**Crystals of the Cu3Au type, calculated lattice parameter a, formation energy, longitudinal speed of sound and elastic constant C44**

The table lists lattice parameter a, formation energy, longitudinal speed of sound and elastic constant C44 for 11 crystals of the Cu3Au type, calculated with PET-MAD-S 1.6 in UPET 0.3.1.

```
crystal   a (Å)  formation energy (eV/atom)  longitudinal speed of sound (km/s)  C44 (GPa)
NbRh3    3.8670                       -0.58                               6.023        167
NbIr3    3.9005                       -0.67                               5.344        236
ZrZn3    4.0324                       -0.32                               4.934         72
Cu3Pt    3.6852                       -0.16                               4.593        101
AlPt3    3.8974                       -0.73                               4.408        112
GaPt3    3.9093                       -0.47                               4.088         85
InPt3    4.0155                       -0.44                               3.832         78
Pt3Sn    4.0179                       -0.39                               3.666         67
Cd3Pd    4.2090                       -0.24                               3.430         31
ThSn3    4.7084                       -0.45                               3.359         35
BaIn3    4.9917                       -0.36                               2.970         23
```

The longitudinal speed of sound is highest for NbRh3, at 6.023 km/s, and lowest for BaIn3, at 2.970 km/s. A higher longitudinal speed of sound generally goes with a higher elastic constant C44 in this set. ZrZn3 departs from this. Its longitudinal speed of sound is higher than that of AlPt3 (4.934 km/s against 4.408 km/s), yet its elastic constant C44 is lower (72 GPa against 112 GPa). Down the group, the longitudinal speed of sound declines steadily: AlPt3 4.408 km/s, GaPt3 4.088 km/s, InPt3 3.832 km/s.